Computed values for crystals that contain antimony: densities of states near the Fermi level

Calculations with PBEsol in GPAW 26.7.0 with local orbitals give the densities of states near the Fermi level of the 6 crystals that contain antimony listed in the table below. The crystal structures had been relaxed beforehand with another method, r2SCAN. The mean atomic mass in the table is not a result of the calculations. It follows directly from the formula.

| crystal | structure | mean atomic mass (u) | DOS within 0.2 eV of the Fermi level (states/eV per atom) |
|---|---|---|---|
| Cu3SbTe4 | I-42m | 103 | 0.41 |
| ScSb2S4I | P4/mmm | 68 | 0.23 |
| LiAuSb | P4/nmm | 109 | 0.48 |
| GaSb | I-4m2 | 96 | 0.40 |
| In2Cu3Sb | Amm2 | 90 | 0.34 |
| PtGeSb2TeSe4 | Cm | 106 | 0.45 |

The density of states near the Fermi level spans a range from 0.23 states/eV per atom for ScSb2S4I up to 0.48 states/eV per atom for LiAuSb. If we arrange the crystals by density of states near the Fermi level and then by mean atomic mass, we obtain the same sequence both times, with no exception.